Listed below are 15 crystals of space group P3m1 that contain carbon together with their Young's modulus, longitudinal speed of sound, Debye temperature and formation energy, each obtained from a PET-MAD-S 1.6 calculation in UPET 0.3.1.

| crystal | Young's modulus (GPa) | longitudinal speed of sound (km/s) | elastic Debye temperature (K) | formation energy (eV/atom) |
|---|---|---|---|---|
| Ti3Mo3C2N4 | 430.40 | 8.6 | 759 | -0.913 |
| ZrNbCN | 405.32 | 8.0 | 680 | -1.237 |
| NbSi2C3 | 285.50 | 9.0 | 739 | -0.105 |
| Nb4P3C | 240.48 | 6.9 | 506 | -0.770 |
| HfTi4NbC6 | 433.03 | 8.4 | 761 | -0.999 |
| Si5PbC6 | 329.32 | 8.6 | 758 | 0.118 |
| Ge7C | 117.92 | 5.1 | 361 | 0.339 |
| Ta2NbSiC4 | 231.91 | 6.3 | 458 | -0.108 |
| HfTi2CN2 | 409.66 | 7.5 | 677 | -1.695 |
| Si5Ge6C | 130.29 | 6.1 | 435 | 0.242 |
| Ge3C | 146.53 | 5.6 | 418 | 0.560 |
| Si9Ge2PbC12 | 377.37 | 9.4 | 860 | -0.002 |
| Si5SnC6 | 359.79 | 9.9 | 893 | -0.058 |
| TaV2Si3C6 | 293.80 | 8.2 | 686 | -0.149 |
| TaWSiC | 356.26 | 5.7 | 468 | -0.265 |

The formation energy and the Young's modulus broadly move in opposite directions: entries whose formation energy is higher mostly have a Young's modulus that is lower. An exception is Si9Ge2PbC12 compared with Nb4P3C: although the formation energy of Si9Ge2PbC12 is higher (-0.002 eV/atom against -0.770 eV/atom), its Young's modulus is higher (377.37 GPa against 240.48 GPa). At 0.560 eV/atom, the formation energy of Ge3C exceeds that of every other entry, and at -1.695 eV/atom, the formation energy of HfTi2CN2 is below all the rest. Averaged over the 3 crystals that contain nitrogen, the formation energy is -1.282 eV/atom. For the remaining crystals the average is -0.100 eV/atom.